### Calculated density, mean nearest-neighbour distance and formation energy of crystals of space group R3m

The density, mean nearest-neighbour distance and formation energy given here for 13 crystals of space group R3m come from r2SCAN+rVV10 calculations in VASP. The mean atomic mass is taken from the formula, not from any calculation.

| crystal | mean atomic mass (u) | density (g/cm³) | mean nearest-neighbour distance (Å) | formation energy (eV/atom) |
|---|---|---|---|---|
| MgCdS2 | 50.2 | 3.51 | 2.4626 | -1.2455 |
| ScSbSe3 | 80.7 | 5.25 | 2.7207 | -1.0966 |
| ScGe2BiSe5 | 88.2 | 5.76 | 2.6831 | -0.7096 |
| K4CdAsP | 53.5 | 2.44 | 2.9347 | -0.4876 |
| BiSbTeSe2 | 123.3 | 6.84 | 2.9058 | -0.2711 |
| HgSnS2 | 95.9 | 6.16 | 2.5923 | -0.2657 |
| Sb2TeSeS | 96.4 | 5.73 | 2.8750 | -0.2519 |
| AlGaAsN | 46.4 | 4.61 | 2.0297 | -0.1594 |
| Si7GeC6 | 24.4 | 3.38 | 1.9186 | -0.1423 |
| SbAsTe2Se | 106.2 | 6.13 | 2.8904 | -0.1151 |
| GaGe2SbTe5 | 108.3 | 6.27 | 2.8540 | -0.1052 |
| GeTe | 100.1 | 6.10 | 2.8203 | -0.0475 |
| NbBiC2 | 81.5 | 7.01 | 2.1332 | 0.7142 |

Where the mean nearest-neighbour distance is larger, the mean atomic mass is mostly higher as well. K4CdAsP and GeTe run against the tendency. K4CdAsP has the larger mean nearest-neighbour distance, 2.9347 Å against 2.8203 Å, yet the lower mean atomic mass, 53.5 u against 100.1 u.